Data brief: Fermi velocities of crystals that contain cobalt

Below are Fermi velocities of 12 crystals that contain cobalt. None of the values is measured. They were computed in SIESTA with vdW-DF. The structures were relaxed beforehand with PBE. The mean atomic mass is not a calculated result. It follows from the formula.

| crystal | structure | mean atomic mass (u) | mean Fermi velocity (×10⁵ m/s) |
|---|---|---|---|
| CoSi2 | fluorite | 38 | 7.343 |
| TiCo | CsCl type | 53 | 3.102 |
| Al2CoRu | Heusler | 53 | 4.874 |
| CrCo3 | R-3m | 57 | 2.592 |
| MnCo3 | Pmmm | 58 | 1.972 |
| CoCu | WC type | 61 | 3.253 |
| Fe2CoPd | P-6m2 | 69 | 2.280 |
| CoNi2Pd | P-6m2 | 71 | 2.658 |
| FeCoPt | I4mm | 103 | 3.371 |
| TaCoCuIr | Pmmm | 124 | 4.444 |
| TaCoIrRu | Pmmm | 133 | 3.960 |
| TaCoRhIr | Pmmm | 134 | 4.044 |

The Fermi velocity and the mean atomic mass show no clear relation in this table. No crystal here exceeds CoSi2 in Fermi velocity, at 7.343 ×10⁵ m/s. None falls below MnCo3, at 1.972 ×10⁵ m/s.